## Maximum atomic spin moment, maximum gap near the Fermi level and defect formation energy of hydrogen vacancies

The table covers 10 hydrogen vacancies. Its columns give the maximum atomic spin moment, maximum gap near the Fermi level and defect formation energy, computed with PBEsol in GPAW 26.7.0.

| crystal | crystal structure | defect | max. spin moment of an atom (μB) | max. gap near the Fermi level (eV) | defect formation energy (eV) |
|---|---|---|---|---|---|
| CsPH2O4 | P2_1/m | H vacancy (1-fold site), cell of 31 atoms | 0.3 | 4.9 | 3.129 |
| LiHS | Pmc2_1 | H vacancy (site 1 of 2), cell of 23 atoms | 0.3 | 3.2 | 1.716 |
| LiAlH4 | Cmm2 | H vacancy (site 1 of 2), +0.75% biaxial strain in the (110) plane, cell of 47 atoms | 0.1 | 3.0 | 0.847 |
| Sr2H2BrCl | P4mm | H vacancy, cell of 23 atoms | 0.0 | 2.7 | 1.421 |
| NaAs3H2O9 | P-1 | H vacancy (site 2 of 2), cell of 29 atoms | 0.3 | 2.7 | 3.402 |
| NaH | rock salt | H vacancy, cell of 53 atoms | 0.0 | 2.3 | 1.166 |
| RbH | rock salt | H vacancy, cell of 31 atoms | 0.0 | 2.0 | 0.931 |
| AlH3 | Pnnm | H vacancy (site 2 of 4), cell of 47 atoms | 0.1 | 1.7 | 1.363 |
| Sr2MgH6 | P-3m1 | H vacancy, cell of 26 atoms | 0.0 | 1.4 | 1.252 |
| BaLiH3 | cubic perovskite | H vacancy, cell of 39 atoms | 0.0 | 1.2 | 1.285 |

Here maximum gap near the Fermi level and maximum atomic spin moment mostly rise together. A larger maximum gap near the Fermi level usually comes with a larger maximum atomic spin moment. The H vacancy in Sr2H2BrCl and the H vacancy in AlH3 break the pattern. With 2.7 eV against 1.7 eV, the H vacancy in Sr2H2BrCl has the larger maximum gap near the Fermi level. Its maximum atomic spin moment of 0.0 μB is smaller than the 0.1 μB of the H vacancy in AlH3. The H vacancy in CsPH2O4 has the largest maximum gap near the Fermi level in the table, at 4.9 eV. The H vacancy in BaLiH3 has the smallest maximum gap near the Fermi level, at 1.2 eV.